# The band gaps of crystals with the rock-salt structure

For 7 crystals with the rock-salt structure we compute the band gaps with HSE06@PBE, using GPAW, and collect the results in the table below. A relaxation with r2SCAN precedes these calculations and fixes the crystal structures. The formula of each crystal fixes its mean atomic mass, so this column is not a computed result.

| crystal | mean atomic mass (u) | band gap (eV) |
|---|---|---|
| TlCl | 119.9 | 3.11 |
| SrTe | 107.6 | 2.52 |
| CaS | 36.1 | 3.59 |
| MgS | 28.2 | 3.86 |
| AgCl | 71.7 | 2.35 |
| SrS | 59.8 | 3.55 |
| BaS | 84.7 | 3.12 |

A higher mean atomic mass tends to go with a smaller band gap in this table. TlCl and AgCl depart from the trend. With a mean atomic mass of 119.9 u, TlCl exceeds AgCl (71.7 u), yet the band gap of TlCl, 3.11 eV, is larger than that of AgCl, 2.35 eV. The series MgS 3.86 eV, CaS 3.59 eV, SrS 3.55 eV, BaS 3.12 eV changes only one element, moving down its group, and the band gap drops at each step.